### A table of effective hole mass, band gap and effective electron mass for crystals that contain tellurium

We calculated the effective hole mass, band gap and effective electron mass for 11 crystals that contain tellurium, using rSCAN in GPAW 26.7.0, and collected the results in the table that follows. All crystal structures had been relaxed with r2SCAN+D3(BJ) before these calculations were run.

| crystal | hole mass (mₑ) | band gap (eV) | electron mass (mₑ) |
|---|---|---|---|
| Ga8Te3Se3S2 (Pm) | 0.33 | 1.06 | 0.185 |
| AlInTe2 (P-6m2) | 0.31 | 0.99 | 0.358 |
| Ga2TeSe (R3m) | 0.30 | 0.88 | 0.144 |
| AlGaIn2Te4 (P3m1) | 0.28 | 0.82 | 0.294 |
| In8Te3Se3S2 (Pm) | 0.22 | 0.67 | 0.116 |
| GaTe (R3m) | 0.23 | 0.62 | 0.257 |
| GaInTe2 (P-6m2) | 0.23 | 0.61 | 0.269 |
| In2TeSe (P6_3mc) | 0.18 | 0.54 | 0.098 |
| Ga3SbTe4Se2 (Pm) | 0.38 | 0.54 | 0.385 |
| In2TeSe (R3m) | 0.19 | 0.53 | 0.101 |
| WMoTe2Se2 (P-6m2) | 0.62 | 0.37 | 0.653 |

- Ga8Te3Se3S2 comes out with the largest band gap in the table, 1.06 eV, while WMoTe2Se2 has the smallest, 0.37 eV.
- In this table the band gap and the effective hole mass don't show any clear relation to each other.
- For Ga3SbTe4Se2 and In2TeSe (R3m) the band gap barely differs (0.54 eV, 0.53 eV), whereas the effective hole mass clearly does (0.38 mₑ, 0.19 mₑ).